For 12 crystals of space group Fm-3m that contain calcium, the Debye temperature, band gap and lattice parameter a were calculated with PBEsol. The calculations were done in the unnamed code. The table shows the results.

| crystal | elastic Debye temperature (K) | band gap (eV) | a (Å) |
|---|---|---|---|
| Ca2SiGeO6 | 845.99 | 2.132 | 7.31 |
| Ca2LiReO6 | 488.07 | 1.656 | 7.63 |
| SrCaNb2O6 | 545.04 | 0.000 | 8.00 |
| SrCaSn2O6 | 556.59 | 1.536 | 8.08 |
| BaCa3 | 176.56 | 0.000 | 8.89 |
| Ca6SiGeN2 | 450.79 | 0.000 | 9.50 |
| Ca6AuSiN2 | 386.85 | 0.000 | 9.52 |
| Ca6SiBiN2 | 408.74 | 0.000 | 9.58 |
| Ca6SiSnN2 | 418.44 | 0.000 | 9.59 |
| Ca6BiSbN2 | 398.24 | 0.324 | 9.65 |
| Ca6SnBiN2 | 370.59 | 0.000 | 9.68 |
| Ca6PbBiN2 | 342.31 | 0.000 | 9.70 |

Crystals with a higher Debye temperature tend to have a smaller lattice parameter a. This is a general trend and not a strict rule. One exception can be seen when Ca6SiSnN2 is compared with BaCa3. Ca6SiSnN2 has the higher Debye temperature, 418.44 K against 176.56 K. But its lattice parameter a is larger, 9.59 Å against 8.89 Å. Of the crystals in the table, 4 contain oxygen. Their mean Debye temperature is 608.92 K. The mean Debye temperature of all others is 369.06 K.